Crystals of space group Pmn2_1 that contain silicon compared by mean nearest-neighbour distance, lattice parameter c, lattice parameter b and density of states near the Fermi level

Tabulated are calculated mean nearest-neighbour distance, lattice parameter c, lattice parameter b and density of states near the Fermi level (optB88-vdW, SIESTA) for 6 crystals of space group Pmn2_1 that contain silicon.

```
crystal   mean nearest-neighbour distance (Å)  c (Å)  b (Å)  DOS within 0.2 eV of the Fermi level (states/eV per atom)
CoNiSi2                                 2.290  5.811   5.23                                                        0.3
Ni2SiGe                                 2.335  5.770   5.38                                                        0.3
NiPdSi2                                 2.371  5.980   5.50                                                        0.3
NiIrSi2                                 2.378  5.955   5.31                                                        0.2
NiPtSi2                                 2.379  5.892   5.47                                                        0.3
TiNiSiGe                                2.422  5.139   5.78                                                        0.4
```

TiNiSiGe has the largest lattice parameter b (5.78 Å), CoNiSi2 the smallest (5.23 Å). Where the lattice parameter b is larger, the mean nearest-neighbour distance is usually larger too. An exception is Ni2SiGe: its lattice parameter b is larger than that of NiIrSi2 (5.38 Å against 5.31 Å), yet its mean nearest-neighbour distance is smaller (2.335 Å against 2.378 Å).